## Crystals that contain cadmium: densities

Calculations with rev-vdW-DF2, run in VASP 6.6.1, supplied the densities of the 14 crystals that contain cadmium collected in the table below. The mean atomic mass shown alongside follows from the formula alone and is not a calculated result.

| crystal | mean atomic mass (u) | density (g/cm³) |
|---|---|---|
| ZnCdCuO3 (P4mm) | 48 | 6.2 |
| ZnCdO2 (Pmmm) | 52 | 7.0 |
| CdCu2Sn3O6 (P4mm) | 58 | 6.4 |
| CdCl2 (CdI2 type) | 61 | 4.1 |
| CdCl2 (R-3m) | 61 | 4.1 |
| CdSnCl4 (C2/m) | 62 | 3.8 |
| Zn2CdPbO4 (P4mm) | 64 | 7.0 |
| CdSnO2 (P2_1/m) | 66 | 6.3 |
| CdS (Cmcm) | 72 | 5.5 |
| CdSnS2 (P4mm) | 74 | 5.0 |
| CdPbO2 (P4mm) | 88 | 8.2 |
| CdSnBr4 (C2/m) | 92 | 4.8 |
| CdPbS2 (Cm) | 96 | 6.7 |
| CdGe2I6 (P-3m1) | 113 | 5.2 |

Knowing the mean atomic mass of a crystal here says little about its density, as the two do not follow each other in any clear way.